## Fermi velocity and volume per atom, computed for crystals that contain tungsten

This table covers 12 crystals that contain tungsten. Their Fermi velocity and volume per atom were calculated with r2SCAN+rVV10 using the unnamed plane-wave code. Being fixed by the formula, the mean atomic mass is listed for reference and was not calculated.

```
crystal   structure  mean Fermi velocity (×10⁵ m/s)  mean atomic mass (u)  volume per atom (Å³)
ZrWGe2        P-6m2                           3.949                105.08                 18.35
Ti2InW       P4/mmm                           3.652                 98.60                 17.23
TaWMo          I4mm                           8.118                153.58                 16.27
NbWMo2         Cmm2                           7.281                117.16                 16.09
Ti2CuW       P4/mmm                           3.435                 85.78                 15.02
IrW          P4/mmm                           8.496                188.03                 14.77
Ti2NiW       P4/mmm                           3.558                 84.57                 14.56
CuW          P4/mmm                           5.209                123.69                 13.57
TaWC           P3m1                           6.957                125.60                 13.00
CoW          P4/mmm                           6.100                121.39                 12.75
WMoN2          P3m1                           3.846                 76.95                 11.62
Co3W     Cu3Au type                           3.355                 90.16                 11.23
```

The Fermi velocity ranges from 3.355 ×10⁵ m/s for Co3W to 8.496 ×10⁵ m/s for IrW. The mean atomic mass and the Fermi velocity mostly rise together in this table. Against the trend, Co3W combines a higher mean atomic mass than WMoN2 (90.16 u versus 76.95 u) with a lower Fermi velocity (3.355 ×10⁵ m/s versus 3.846 ×10⁵ m/s). In the comparison of CuW with NbWMo2, too, the tendency does not hold. With 123.69 u, CuW has the higher mean atomic mass of the two (NbWMo2: 117.16 u), yet its Fermi velocity of 5.209 ×10⁵ m/s is lower than the 7.281 ×10⁵ m/s found for NbWMo2. Among the 3 crystals that contain titanium, the Fermi velocity averages 3.548 ×10⁵ m/s. The remaining crystals average 5.923 ×10⁵ m/s.